The table lists the electron affinity, ionisation energy and minimum direct gap of 10 films that contain silicon, calculated with HSE06@PBE in GPAW. Geometries were relaxed with r2SCAN in a preceding step.

```
crystal        crystal structure             film  electron affinity (eV)  ionisation energy (eV)  minimum direct gap (eV)
SiGe3(010)                  Imm2  6.5 Å, H-capped                   3.305                    4.80                     1.53
SiGe(110)            zinc blende  9.8 Å, H-capped                   3.138                    4.81                     1.67
Si2Ge(100)                  Imm2  7.8 Å, H-capped                   3.105                    4.99                     1.89
Si3As3N(0001)             P6_3/m            9.6 Å                   3.893                    5.58                     1.92
Si5Sn(11-20)                P3m1  4.0 Å, H-capped                   2.711                    5.46                     2.75
NaLiSiH6(110)              F-43m           10.0 Å                   2.607                    5.48                     2.88
Si3N4(0001)               P6_3/m            5.9 Å                   3.278                    7.01                     3.73
SiC(110)             zinc blende  4.6 Å, H-capped                   2.140                    5.86                     3.87
MgSiO3(001)                 C2/c            9.8 Å                   2.537                    7.51                     5.12
SiO2(010)                     Cc            4.4 Å                   2.274                    9.68                     7.40
```

Ionisation energy and minimum direct gap mostly rise together here. Compare Si3As3N(0001) and Si5Sn(11-20): the ionisation energy is 5.58 eV against 5.46 eV, the minimum direct gap 1.92 eV against 2.75 eV, so Si3As3N(0001) combines a higher ionisation energy with a minimum direct gap that is smaller.

The ionisation energy is highest for SiO2(010) (9.68 eV) and lowest for SiGe3(010) (4.80 eV). The 3 crystals that contain germanium have a mean ionisation energy of 4.87 eV, the others one of 6.65 eV.